## Calculated minimum direct gap and electron affinity of films that contain sodium

In the following table, 9 films that contain sodium are compared by their minimum direct gap and electron affinity, each value calculated with PBE in Quantum ESPRESSO. Before these calculations, all structures were relaxed with PBEsol.

| crystal | crystal structure | film | minimum direct gap (eV) | electron affinity (eV) |
|---|---|---|---|---|
| NaLiAsPN4(100) | I-4 | 12.4 Å | 1.2 | 3.3 |
| Na2Mg2SbAs(110) | Pmma | 9.0 Å | 0.9 | 3.1 |
| NaBiS2(11-20) | R-3m | 8.1 Å | 2.0 | 2.9 |
| Na2Te(311) | antifluorite | 8.7 Å | 1.4 | 2.5 |
| Na4H2ICl(11-20) | – | 7 Å, I at the surface | 3.4 | 2.0 |
| Na4H2BrCl(11-20) | – | 7 Å, Br at the surface | 3.4 | 1.7 |
| NaCl(001) | rock salt | 5.6 Å | 5.1 | 1.7 |
| NaClO3(001) | P2_1/m | 18.7 Å | 5.1 | 1.7 |
| Na2HCl(11-20) | – | 7 Å, Cl at the surface | 3.4 | 1.5 |

In most cases, a crystal with a larger minimum direct gap has a smaller electron affinity. An exception to the tendency is found in NaCl(001) and Na2HCl(11-20), where the minimum direct gap is larger for NaCl(001) (5.1 eV versus 3.4 eV) while the electron affinity of NaCl(001) is larger (1.7 eV versus 1.5 eV).